The table below lists the net spin moment per atom, density of states near the Fermi level, surface energy and work function of 12 films with (110) faces, all of which I calculated with PBEsol in VASP 6.6.1.

```
crystal	crystal structure	film	net moment per atom (μB)	DOS within 0.2 eV of the Fermi level (states/eV per atom)	surface energy (J/m²)	work function (eV)
CoNiPt(110)	I4mm	9.3 Å	0.95	1.266	2.491	5.2
Mn2NiPd(110)	P4/mmm	8.1 Å	2.18	0.570	1.854	4.6
Co2Ag(110)	I4/mmm	7.5 Å	1.14	0.804	1.863	4.6
Mn2GaCo(110)	F-43m	4.0 Å	2.09	0.664	2.419	4.3
V2MnFe(110)	P4/mmm	4.0 Å	0.06	1.056	2.919	4.7
MnTe(110)	rock salt	5.9 Å	2.16	0.794	0.695	4.1
NiPd(110)	P4/mmm	5.7 Å	0.55	1.764	2.105	5.0
FeNiB(110)	Fmmm	7.1 Å	0.71	0.828	2.760	4.6
Ti2ZnAg(110)	P4/mmm	4.0 Å	0.54	1.261	1.711	4.0
MnRh(110)	CsCl type	10.6 Å	2.04	1.095	2.265	4.6
FeNi2(110)	I4/mmm	8.7 Å	1.34	0.979	2.672	4.8
CoPd(110)	Pmmm	4.2 Å	1.07	1.004	1.865	5.1
```

At the top of the range for net spin moment per atom is Mn2NiPd(110) with 2.18 μB, and at the bottom is V2MnFe(110) with 0.06 μB. The density of states near the Fermi level and the net spin moment per atom mostly move in opposite directions: when the density of states near the Fermi level is higher, the net spin moment per atom is usually smaller. An example that breaks the pattern is MnRh(110) compared with FeNiB(110). Its density of states near the Fermi level (1.095 states/eV per atom) is higher than that of FeNiB(110) (0.828 states/eV per atom), and still its net spin moment per atom (2.04 μB) is larger than the 0.71 μB of FeNiB(110). Averaged over the 5 crystals that contain manganese, the net spin moment per atom is 1.71 μB. For the remaining crystals the average is 0.90 μB. Co2Ag(110) and MnTe(110) have nearly the same density of states near the Fermi level (0.804 states/eV per atom and 0.794 states/eV per atom), but their net spin moments per atom are clearly different, at 1.14 μB and 2.16 μB.